### Crystals of three elements: mean nearest-neighbour distance and density

I calculated the mean nearest-neighbour distance and density of 9 crystals of three elements with PET-OMAD-S, using UPET, and collected the results in the table below. Note on the mean atomic mass: it is derived from the formula, not from the calculations.

```
crystal          mean nearest-neighbour distance (Å)  density (g/cm³)  mean atomic mass (u)
Pb4Te3Se (R-3m)                                 3.16              8.3                161.32
In2Au3Sb (C2/m)                                 2.83             12.5                157.05
SrCd4S5 (R-3m)                                  2.74              5.5                 69.76
LiMgIn2 (F-43m)                                 3.06              4.9                 65.22
Sr3SiS (P3m1)                                   3.02              3.3                 64.60
BaTiO3 (P4mm)                                   2.08              6.1                 46.64
Y3TiN4 (Pm-3m)                                  2.36              5.9                 46.33
GeSnO4 (Cmmm)                                   1.93              6.6                 42.56
MgZnO2 (Pmn2_1)                                 1.97              4.3                 30.42
```

- On the whole, a larger mean nearest-neighbour distance goes with a higher mean atomic mass in this table.
- This does not hold for LiMgIn2 and In2Au3Sb: LiMgIn2 has the larger mean nearest-neighbour distance of the two, 3.06 Å against 2.83 Å, and still the lower mean atomic mass, 65.22 u against 157.05 u.
- Of all the crystals here, Pb4Te3Se has the largest mean nearest-neighbour distance (3.16 Å) and GeSnO4 the smallest mean nearest-neighbour distance (1.93 Å).